The table below lists the defect formation energy and density of states near the Fermi level of 10 point defects in crystals that contain copper, all calculated with PBEsol in GPAW.

```
crystal   crystal structure                                                       defect  defect formation energy (eV)  DOS within 0.4 eV of the Fermi level (states/eV per atom)
TiAlCu6                Pmm2                          Al-on-Ti antisite, cell of 32 atoms                          −0.6                                                      0.418
NiCuSb2               P-3m1                          Cu-on-Ni antisite, cell of 36 atoms                           0.8                                                      0.391
Al4Cu                  Immm         Al vacancy (next to 8 Al and 4 Cu), cell of 34 atoms                           0.5                                                      0.388
Al4CuRu                R-3m                                 Ru vacancy, cell of 23 atoms                           1.5                                                      0.383
SrCu2Ge2             I4/mmm                                 Ge vacancy, cell of 24 atoms                           2.0                                                      0.365
Al4CuPt              P4/mmm                          Pt-on-Cu antisite, cell of 24 atoms                          −2.0                                                      0.359
Al2Cu                  Pmmm  Cu-on-Al antisite (next to 8 Al and 4 Cu), cell of 36 atoms                           0.0                                                      0.331
Cu2AgPd              P4/mmm                                 Cu vacancy, cell of 31 atoms                           1.1                                                      0.328
CuSn              NiAs type                             H interstitial, cell of 33 atoms                           0.7                                                      0.308
AlCu                 P4/mmm                                 Al vacancy, cell of 31 atoms                           0.3                                                      0.279
```

The defect formation energy ranges from −2.0 eV for the Pt-on-Cu antisite in Al4CuPt to 2.0 eV for the Ge vacancy in SrCu2Ge2. Comparing the density of states near the Fermi level with the defect formation energy across the table reveals no clear trend. Taking the 6 crystals that contain aluminium as one group, their mean defect formation energy comes to 0.0 eV, against 1.1 eV for all other crystals in the table.